The table lists 15 crystals that contain oxygen with their band gap and mean nearest-neighbour distance, all calculated with r2SCAN in VASP 6.6.1.

| crystal | structure | band gap (eV) | mean nearest-neighbour distance (Å) |
|---|---|---|---|
| TiPO4 | Cmcm | 0.00 | 1.6037 |
| HfTa3O8 | Pmmm | 0.00 | 2.0261 |
| KSrNbBiO6 | F-43m | 0.00 | 2.1942 |
| Al2CuO4 | Imma | 0.62 | 1.8405 |
| SrCaNb2O6 | Fm-3m | 0.00 | 2.1755 |
| SrZr2SnO6 | Cmmm | 2.63 | 2.1966 |
| Sr2NbInO6 | Fm-3m | 4.15 | 2.1709 |
| CrWO6 | Cmmm | 0.00 | 1.8162 |
| NaV2O5 | Pmmn | 0.53 | 1.8192 |
| ZrHfSO | P-6m2 | 0.00 | 2.4373 |
| Ba3Sr5Ti8O24 | P4/mmm | 2.23 | 2.1263 |
| NbPb2BiO6 | P4/mmm | 0.00 | 2.2333 |
| HfNbNO3 | P2_1 | 2.89 | 2.0111 |
| ScNb2AlO8 | C222 | 2.29 | 1.9470 |
| LiAlSn2O6 | P4/mmm | 0.20 | 2.1242 |

A similar mean nearest-neighbour distance does not mean a similar band gap: KSrNbBiO6 and Sr2NbInO6 have mean nearest-neighbour distances of 2.1942 Å and 2.1709 Å but band gaps of 0.00 eV and 4.15 eV. Knowing the mean nearest-neighbour distance of a crystal in this set says little about its band gap.